Crystals of three elements and their band gaps

We use GPAW with HSE06@PBE to calculate the band gaps of 18 crystals of three elements. The table shows the results. Before these calculations, we relax the crystal structures with PBEsol. The column for mean atomic mass needs no calculation, since the formula alone determines it.

```
crystal                    band gap (eV)  mean atomic mass (u)
CaHfO3 (cubic perovskite)          5.548                  53.3
CaCO3 (Pnma)                       6.274                  20.0
AlNO4 (P2_1)                       7.618                  17.5
HfGe2N4 (P2_1/m)                   3.089                  54.3
La5AlO9 (P3m1)                     3.879                  57.7
ZrSn3S8 (R-3m)                     1.490                  58.7
CsLiSe2 (P6_3/mmc)                 1.950                  74.4
MgCd2Se3 (I-4m2)                   2.023                  81.0
GeSn3O8 (P2/m)                     2.730                  46.4
Al3In2As5 (C2)                     1.724                  68.5
TaRhO4 (I4_1md)                    2.757                  58.0
SrMg2Bi2 (P-3m1)                   1.178                 110.8
Cd3TeSe2 (Cm)                      1.060                 103.8
Cs2HgCl4 (P2_1)                    4.356                  86.9
Pb3SeS2 (P31m)                     1.667                 127.4
LaY3O6 (Cm)                        5.891                  50.2
LaSCl (P4/nmm)                     2.057                  68.8
SiSn3O8 (R-3)                      2.957                  42.7
```

Most crystals follow one pattern here: the larger the band gap, the lower the mean atomic mass. Compared with ZrSn3S8, Cs2HgCl4 goes against the trend. It has a larger band gap, 4.356 eV instead of 1.490 eV, and still its mean atomic mass of 86.9 u is higher than the 58.7 u of ZrSn3S8. La5AlO9 and GeSn3O8 also break the trend. The band gap of La5AlO9 is larger (3.879 eV versus 2.730 eV), yet La5AlO9 has a higher mean atomic mass, 57.7 u against 46.4 u.